## Computed values of density and volume per atom in crystals that contain nickel

The workflow computed density and volume per atom for 14 crystals that contain nickel. It used PBEsol as the method and VASP 6.6.1 as the program. The results are collected in the following table. The mean atomic mass is fixed by the composition. The calculations play no part in it.

```
crystal      structure  density (g/cm³)  mean atomic mass (u)  volume per atom (Å³)
Hf4Ni4SiPb3      P-43m            12.16                 133.2                 18.20
FeCoNi4Pt6      I4/mmm            16.25                 126.7                 12.94
YScNi2Bi2        P-4m2             8.95                 111.5                 20.69
Zn2NiAu        Heusler            11.90                  96.6                 13.49
Fe3CoNiPt         P4mm            11.22                  80.0                 11.85
NiPtSi2           P2_1             9.59                  77.5                 13.41
TaNb3Ni8          P3m1            10.31                  77.4                 12.47
Ni4SiSn3            Pm             8.44                  77.4                 15.22
MnCo2Ni4Pt      I4/mmm            11.09                  75.3                 11.28
CoNiAs2           Pmma             8.20                  66.9                 13.55
InNi3N           Pm-3m             9.08                  61.0                 11.15
CrNi3             R-3m             8.99                  57.0                 10.53
Ni3S4             C2/m             5.26                  43.5                 13.73
Mg4Ni3            C2/m             4.09                  39.0                 15.85
```

Sorting by density gives a rough picture of the mean atomic mass. Crystals with a higher density mostly also have a higher mean atomic mass. Compare MnCo2Ni4Pt with YScNi2Bi2. The density is 11.09 g/cm³ for MnCo2Ni4Pt and 8.95 g/cm³ for YScNi2Bi2, so it is higher for MnCo2Ni4Pt. The mean atomic mass is 75.3 u for MnCo2Ni4Pt and 111.5 u for YScNi2Bi2, which is lower for MnCo2Ni4Pt. The volume per atom of YScNi2Bi2 is 20.69 Å³. For MnCo2Ni4Pt it is 11.28 Å³. This difference makes YScNi2Bi2 the less dense crystal, even though its atoms are heavier. The comparison of InNi3N with Ni4SiSn3 gives another exception. InNi3N reaches the higher density of the two, with 9.08 g/cm³ for InNi3N and 8.44 g/cm³ for Ni4SiSn3. For mean atomic mass, the value of InNi3N is lower, with 61.0 u for InNi3N and 77.4 u for Ni4SiSn3. Ni4SiSn3 has the heavier atoms of the two, yet it is less dense than InNi3N. The reason is that its atoms take up more room. Its volume per atom is 15.22 Å³, against 11.15 Å³ for InNi3N. The density ranges from 4.09 g/cm³ for Mg4Ni3 to 16.25 g/cm³ for FeCoNi4Pt6.